Calculated density, mean nearest-neighbour distance and lattice parameter c of crystals of the CdI2 type

Listed: density, mean nearest-neighbour distance and lattice parameter c of 14 crystals of the CdI2 type, computed with SevenNet-l3i5 in SevenNet. The mean atomic mass is given by the chemical formula alone and was not calculated.

```
crystal,density (g/cm³),mean nearest-neighbour distance (Å),c (Å),mean atomic mass (u)
MgAl2,2.335,2.87,7.085,26.09
Al2Si,2.895,2.77,6.760,27.35
Ti2O,5.016,2.15,4.808,37.24
Al2Co,4.788,2.45,2.758,37.63
Al2Cu,4.449,2.61,6.384,39.17
Al2Mo,5.449,2.61,2.674,49.97
MnFe2,8.203,2.42,2.416,55.54
BaSi2,4.137,2.75,5.414,64.50
Co2Pd,9.803,2.51,6.297,74.76
NiTe2,7.526,2.60,5.286,104.63
Ta2C,14.748,2.19,4.965,124.64
Ir2Ru,18.752,2.71,6.681,161.84
Pt2Rh,17.733,2.75,6.915,164.36
PtBi2,12.222,2.80,5.723,204.35
```

- Of all entries, MgAl2 has the largest lattice parameter c (7.085 Å) and MnFe2 the smallest (2.416 Å).
- A larger lattice parameter c mostly goes with a larger mean nearest-neighbour distance here.
- Against this trend, the mean nearest-neighbour distance of Al2Cu (2.61 Å) is smaller than that of BaSi2 (2.75 Å), even though the lattice parameter c of Al2Cu (6.384 Å) is larger than that of BaSi2 (5.414 Å).